### Computed band gap, effective electron mass and formation energy for crystals that contain selenium

This table collects calculated band gap, effective electron mass and formation energy for 7 crystals that contain selenium, obtained with LDA in SIESTA. The mean atomic mass is given by the composition and needs no calculation.

```
crystal,band gap (eV),mean atomic mass (u),electron mass (mₑ),formation energy (eV/atom)
GeSe2 (Fdd2),1.31,76.9,1.0,-0.152
Mg3TeSeS (Imm2),1.97,51.9,0.2,-1.181
Mg4TeSe2S (Cm),1.99,51.9,0.2,-1.205
Zn4CdSe2S3 (R3m),1.39,62.8,0.1,-0.701
Al2Ga2In4Se5S3 (Pm),0.80,71.5,0.1,-0.640
Zn2TeSe (P3m1),0.53,84.3,0.1,-0.359
ZnCd3Te3Se (R3m),0.42,108.0,0.1,-0.319
```

Mg4TeSe2S has the largest band gap in the set, 1.99 eV, while ZnCd3Te3Se has the smallest band gap, 0.42 eV. In general, the band gap is smaller where the mean atomic mass is higher. Compared with Al2Ga2In4Se5S3, GeSe2 goes against the tendency. Its mean atomic mass is higher (76.9 u against 71.5 u), but its band gap is larger (1.31 eV against 0.80 eV). Averaged over the 4 crystals that contain sulfur, the band gap is 1.54 eV. The remaining crystals average 0.75 eV.